## Calculation of elastic constant C12 and elastic constant C11 for crystals that contain magnesium

Below, 17 crystals that contain magnesium are listed together with their elastic constant C12 and elastic constant C11, which were obtained from PBEsol calculations in Quantum ESPRESSO 7.5.

```
crystal,structure,C12 (GPa),C11 (GPa)
KMgAs,P4/nmm,8,69.8
KMgP,P4/nmm,9,78.5
LiMgAs,half-Heusler,25,96.2
Li2MgPb,Heusler,28,40.9
MgScSe2I,I-4m2,29,53.2
Mg3ZnSe4,Pm-3m,38,128.0
Mg3ZnSe4,P4/mmm,39,128.1
Mg3ZnSeS3,Pm-3m,43,146.4
Mg3ZnS4,Pm-3m,44,152.6
MgZn2P2,P-3m1,58,160.1
MgBeSe2,R-3m,63,128.5
MgGeN2,R3m,93,259.6
Mg2HgO3,I4/mmm,97,243.1
MgZrB2O6,R-3,100,303.1
MgNi2Sb,Heusler,113,157.0
Mg2ZnCdO4,P4/mmm,116,250.8
MgZn3O4,P-43m,127,164.7
```

The highest elastic constant C11 in the table is found for MgZrB2O6 (303.1 GPa), the lowest for Li2MgPb (40.9 GPa). Crystals with a higher elastic constant C12 tend to have a higher elastic constant C11 as well. Against the trend, a higher elastic constant C12 is found for MgNi2Sb than for MgGeN2 (113 GPa and 93 GPa), whereas the elastic constant C11 of MgNi2Sb is lower: 157.0 GPa, compared with 259.6 GPa. A mean elastic constant C11 of 240.4 GPa is found for the 4 crystals that contain oxygen, compared with 123.0 GPa for the rest.